# Results for crystals of space group Pmm2: formation energies

For 8 crystals of space group Pmm2, the formation energies were calculated with PBEsol in Quantum ESPRESSO 7.5. The results are given in the following table. The mean atomic mass is included for reference. It is determined by the formula, not by the calculations.

```
crystal    formation energy (eV/atom)  mean atomic mass (u)
Zr3Ta3Sn2                       −0.18                 131.7
Ti3TaSi8                        −0.60                  45.8
Ni8SiGe3                        −0.38                  59.6
Rh5Re3                          −0.11                 134.1
ZrHfNb2N4                       −1.61                  63.9
ZrSnO4                          −2.59                  45.7
MnCoNi5Os                        0.06                  74.7
FeNi2Pd                         −0.06                  69.9
```

The highest formation energy in the table belongs to MnCoNi5Os (0.06 eV/atom). The lowest belongs to ZrSnO4 (−2.59 eV/atom). The data indicate that formation energy and mean atomic mass tend to increase together. A higher formation energy is mostly accompanied by a higher mean atomic mass. The tendency is not followed by MnCoNi5Os and Rh5Re3. Here MnCoNi5Os has the higher formation energy, 0.06 eV/atom compared with −0.11 eV/atom, while its mean atomic mass of 74.7 u is lower than the value of 134.1 u for Rh5Re3.